This table holds distance to the site's neighbours and change in volume per atom of 10 bismuth-doped crystals that contain sulfur. Each value is an r2SCAN+D3(BJ) result from VASP.

```
crystal,crystal structure,defect,mean distance to neighbours (Å),change in volume (%)
W4Te2Se3S3,P3m1,"Bi-doped, cell of 36 atoms",2.89,0.0
HfTiSe2S2,P3m1,"Bi-doped, cell of 24 atoms",3.08,0.4
PtSnSe2S2,P3m1,"Bi-doped, cell of 36 atoms",2.72,0.6
SnSeS,P3m1,"Bi-doped, cell of 36 atoms",3.04,1.0
W4TeSe4S3,P3m1,"Bi-doped, cell of 36 atoms",2.88,1.4
SnS2,CdI2 type,"Bi-doped, cell of 27 atoms",2.70,1.4
HfS2,CdI2 type,"Bi-doped, cell of 27 atoms",3.02,2.8
ReWMo2S8,Pmm2,"Bi-doped, cell of 24 atoms",2.63,4.5
MoSeS,P6_3mc,"Bi-doped, cell of 24 atoms",2.68,5.3
WMoSeS3,P3m1,"Bi-doped, cell of 24 atoms",2.63,5.5
```

Crystals with a larger change in volume per atom mostly have a smaller distance to the site's neighbours. The tendency does not always hold. For Bi-doped HfS2, the change in volume per atom is larger than for Bi-doped PtSnSe2S2 (2.8 % against 0.6 %), and still its distance to the site's neighbours is larger (3.02 Å against 2.72 Å).